## Crystals that contain strontium: calculated Young's modulus, elastic constant C11 and mean nearest-neighbour distance

The following table gives calculated Young's modulus, elastic constant C11 and mean nearest-neighbour distance for 6 crystals that contain strontium. The calculations used PET-MAD-S 1.6 and were carried out in UPET 0.3.1.

```
crystal  structure  Young's modulus (GPa)  C11 (GPa)  mean nearest-neighbour distance (Å)
Sr3In        Fm-3m                   19.3      22.55                                3.712
BaSrCl4     P4/mmm                   36.0      52.90                                3.072
Sr2AsBr       R-3m                   48.7      64.04                                3.140
Sr2HgPt        R3m                   31.0      67.96                                3.004
SrHgN     P4_2/mmc                   69.7     131.03                                2.357
SrAlS2F     P4/mmm                  152.2     166.20                                2.340
```

Of the crystals listed, SrAlS2F has the highest elastic constant C11 (166.20 GPa) and Sr3In has the lowest elastic constant C11 (22.55 GPa). The table shows an inverse tendency between elastic constant C11 and mean nearest-neighbour distance. A higher elastic constant C11 mostly comes with a smaller mean nearest-neighbour distance. Sr2AsBr and BaSrCl4 go against this tendency. The elastic constant C11 of Sr2AsBr (64.04 GPa) is higher than that of BaSrCl4 (52.90 GPa), yet its mean nearest-neighbour distance (3.140 Å) is larger than the mean nearest-neighbour distance of BaSrCl4 (3.072 Å).